Table of work function, density of states near the Fermi level and surface energy for films with (110) faces

The table contains 13 films with (110) faces together with their work function, density of states near the Fermi level and surface energy, which were calculated with PBEsol in GPAW with local orbitals.

\begin{tabular}{lrrrrr}
\hline
crystal & crystal structure & film & work function (eV) & DOS within 0.2 eV of the Fermi level (states/eV per atom) & surface energy (J/m²) \\
\hline
FeCo(110) & CsCl type & 4.0 Å & 3.7 & 0.63 & 3.27 \\
MnCo2Si(110) & Heusler & 3.9 Å & 4.7 & 0.91 & 2.70 \\
Fe3Sn(110) & Fm-3m & 8.4 Å & 4.4 & 0.88 & 2.06 \\
MnZn(110) & CsCl type & 8.3 Å & 4.8 & 0.91 & 1.92 \\
Al2CoCu(110) & P4/mmm & 10.1 Å & 4.8 & 0.49 & 1.84 \\
AlCoCu(110) & half-Heusler & 5.8 Å & 4.4 & 1.23 & 1.83 \\
TiNbCN(110) & P4/mmm & 4.3 Å & 3.2 & 0.39 & 1.82 \\
CoSi2(110) & P4/mmm & 7.6 Å & 4.7 & 0.41 & 1.47 \\
AlGaAu(110) & P4mm & 6.5 Å & 4.6 & 0.36 & 0.97 \\
Li2AgPb(110) & F-43m & 9.4 Å & 4.0 & 0.39 & 0.76 \\
CdAgSb(110) & half-Heusler & 9.3 Å & 4.4 & 0.29 & 0.66 \\
AgSe(110) & zinc blende & 10.3 Å & 5.8 & 0.86 & 0.36 \\
CdSnSe2(110) & P4/mmm & 11.6 Å & 4.3 & 0.18 & 0.35 \\
\hline
\end{tabular}

- Crystals with a higher density of states near the Fermi level tended to have a higher surface energy as well.
- An exception to this was AlCoCu(110): its density of states near the Fermi level (1.23 states/eV per atom) was higher than that of FeCo(110) (0.63 states/eV per atom), but its surface energy (1.83 J/m²) was lower than that of FeCo(110) (3.27 J/m²).
- Another exception was AgSe(110) compared with TiNbCN(110). With 0.86 states/eV per atom, AgSe(110) had the higher density of states near the Fermi level (against 0.39 states/eV per atom for TiNbCN(110)), yet we obtained a lower surface energy for AgSe(110), 0.36 J/m² against 1.82 J/m².
- Of all the crystals in the table, AlCoCu(110) had the highest density of states near the Fermi level (1.23 states/eV per atom), and CdSnSe2(110) had the lowest density of states near the Fermi level (0.18 states/eV per atom).